**Point defects in crystals that contain tungsten: change in volume per atom, distance to the site's neighbours and density of states near the Fermi level**

The table that follows gathers 6 point defects in crystals that contain tungsten together with their change in volume per atom, distance to the site's neighbours and density of states near the Fermi level. The values are not measured but calculated, with r2SCAN as implemented in the unnamed code.

| crystal | crystal structure | defect | change in volume (%) | mean distance to neighbours (Å) | DOS within 0.4 eV of the Fermi level (states/eV per atom) |
|---|---|---|---|---|---|
| WSi2 | I4/mmm | Zn-doped, cell of 48 atoms | 0.22 | 2.63 | 0.18 |
| WMoSi2Ge2 | Amm2 | Zr-doped, cell of 36 atoms | 1.71 | 2.72 | 0.22 |
| WMo | CsCl type | 25% Pb | 5.06 | 2.78 | 0.82 |
| W | bcc | Cd-doped, cell of 32 atoms | 0.40 | 2.81 | 0.41 |
| WP2 | Cmc2_1 | 4.17% C | -1.57 | 1.88 | 0.19 |
| Ta2NbW5 | P2/m | 25% Hf | 0.95 | 2.82 | 0.64 |

No crystal in the table exceeds WMo with 25% Pb in density of states near the Fermi level (0.82 states/eV per atom), and none falls below Zn-doped WSi2 (0.18 states/eV per atom). Looking down the table, I see that the crystals with a larger distance to the site's neighbours mostly show a higher density of states near the Fermi level too. A counterexample: Zn-doped WSi2 (distance to the site's neighbours 2.63 Å, density of states near the Fermi level 0.18 states/eV per atom) and WP2 with 4.17% C (distance to the site's neighbours 1.88 Å, density of states near the Fermi level 0.19 states/eV per atom). The distance to the site's neighbours of Zn-doped WSi2 is larger, yet its density of states near the Fermi level is lower. I find WMo with 25% Pb and Cd-doped W almost equal in distance to the site's neighbours (2.78 Å and 2.81 Å), yet far apart in density of states near the Fermi level (0.82 states/eV per atom and 0.41 states/eV per atom).